### Calculated bulk modulus, longitudinal speed of sound, shear modulus and mean nearest-neighbour distance for crystals that contain cadmium

In the following table, 7 crystals that contain cadmium are compared by their bulk modulus, longitudinal speed of sound, shear modulus and mean nearest-neighbour distance. These values come from calculations with MACE-MPA-0+D3(BJ) in MACE.

| crystal | bulk modulus (GPa) | longitudinal speed of sound (km/s) | shear modulus (GPa) | mean nearest-neighbour distance (Å) |
|---|---|---|---|---|
| MgCd2HgTe4 (Cm) | 38.7 | 3.07 | 11.49 | 2.808 |
| CdAg2SiTe4 (I-42m) | 43.8 | 3.16 | 10.56 | 2.633 |
| MgZnCdTe3 (P3m1) | 44.4 | 3.53 | 13.49 | 2.731 |
| Mg3Cd3Se5S (P3m1) | 47.1 | 3.89 | 13.57 | 2.565 |
| ZnCdPbO4 (Pmma) | 121.8 | 4.72 | 37.58 | 2.077 |
| La2MnCdO6 (R-3) | 141.1 | 4.99 | 22.89 | 2.046 |
| CdGe2SnO7 (C2) | 124.9 | 5.68 | 42.17 | 1.827 |

Of the crystals in the table, CdGe2SnO7 has the highest longitudinal speed of sound, at 5.68 km/s, and MgCd2HgTe4 has the lowest longitudinal speed of sound, at 3.07 km/s. The longitudinal speed of sound and the bulk modulus seem to follow each other: in most cases, a crystal with a higher longitudinal speed of sound also has a higher bulk modulus. CdGe2SnO7 departs from this tendency: its longitudinal speed of sound is higher than that of La2MnCdO6 (5.68 km/s against 4.99 km/s), yet its bulk modulus is lower (124.9 GPa against 141.1 GPa). The mean longitudinal speed of sound is 5.13 km/s for the 3 crystals that contain oxygen and 3.41 km/s for the others.

The calculations describe the crystals as they would be, but they do not show whether all of them can be made. Some exist only on paper.